Calculations with LDA in CP2K 2026.2 were carried out for 8 crystals of space group P4/mmm, and the resulting density and volume per atom are tabulated below. The mean atomic mass is not a result of the calculations but follows directly from the chemical formula.

| crystal | density (g/cm³) | mean atomic mass (u) | volume per atom (Å³) |
|---|---|---|---|
| CaF2 | 3.35 | 26.02 | 12.9 |
| C | 1.51 | 12.01 | 13.2 |
| TiPd | 8.91 | 77.14 | 14.4 |
| TiO | 3.53 | 31.93 | 15.0 |
| TaRu | 15.34 | 141.01 | 15.3 |
| MnAu | 13.68 | 125.95 | 15.3 |
| AgAu | 15.34 | 152.42 | 16.5 |
| CuCl2 | 3.18 | 44.82 | 23.4 |

At one end of the range lies CuCl2, whose volume per atom of 23.4 Å³ is the largest in the table. At the other end lies CaF2, with 12.9 Å³. If the crystals are compared pairwise, the one with the higher mean atomic mass mostly also has the larger volume per atom. An exception to this is found in TaRu and CuCl2. The mean atomic mass of TaRu is higher (141.01 u against 44.82 u), yet its volume per atom is smaller, at 15.3 Å³ compared with 23.4 Å³.